**Bulk modulus, shear modulus and Poisson's ratio for a set of crystals of space group Fmm2 that contain copper**

The entries in the table are the bulk modulus, shear modulus and Poisson's ratio of 8 crystals of space group Fmm2 that contain copper, computed with PET-OMat-S in UPET.

```
crystal       bulk modulus (GPa)  shear modulus (GPa)  Poisson's ratio
Cu3W4                      210.8                   61           0.3672
Al2NiCu2Rh3                177.0                   55           0.3586
Al3InCu2                    82.6                   21           0.3807
Al3Cu2Sn                    77.0                   27           0.3412
AlCu2Sn3                    62.4                   19           0.3625
MnCu2SnSe2S2                59.8                   22           0.3394
Cu2HgGeTe2S2                51.6                   20           0.3292
Cs2Cu2IBr5                  10.7                    5           0.2883
```

Of the crystals listed, Al3InCu2 has the highest Poisson's ratio, 0.3807, and Cs2Cu2IBr5 the lowest, 0.2883. Crystals with a higher Poisson's ratio tend to have a higher bulk modulus as well, although the trend is not without exceptions. Al3InCu2 and Cu3W4 go against this trend. Al3InCu2 has the higher Poisson's ratio of the two (0.3807 against 0.3672), yet its bulk modulus, 82.6 GPa, is lower than that of Cu3W4, 210.8 GPa.